### Formation energy and volume per atom for a set of crystals that contain palladium

The calculations used MACE-MPA-0 in MACE and cover 10 crystals that contain palladium. For each, the table gives the formation energy and volume per atom.

```
crystal	formation energy (eV/atom)	volume per atom (Å³)
Co8PdRu (P2/c)	0.114	11.81
Ni9PdPt2 (P4/mmm)	-0.030	12.18
Co2Pd (I4/mmm)	0.045	12.60
Cu2PdSn (P2_1/m)	-0.204	15.14
Pd5Ru2Si2Ge2 (P3m1)	-0.338	15.46
NiCu4Pd7Sn4 (P-43m)	-0.359	15.49
Pd3PtSi8 (C2/m)	-0.302	16.16
Pd3Sn (Pmmn)	-0.487	16.47
Hf2Al3Pd (R-3m)	-0.639	17.20
LaPd2Sb2 (P4/nmm)	-0.898	23.27
```

Crystals with a higher formation energy tend to have a smaller volume per atom. A departure from this pattern appears for Co2Pd and Ni9PdPt2. The formation energy is higher for Co2Pd (0.045 eV/atom) than for Ni9PdPt2 (−0.030 eV/atom), yet the volume per atom is larger for Co2Pd (12.60 Å³) than for Ni9PdPt2 (12.18 Å³). The largest volume per atom in the table belongs to LaPd2Sb2, at 23.27 Å³, and the smallest volume per atom to Co8PdRu, at 11.81 Å³.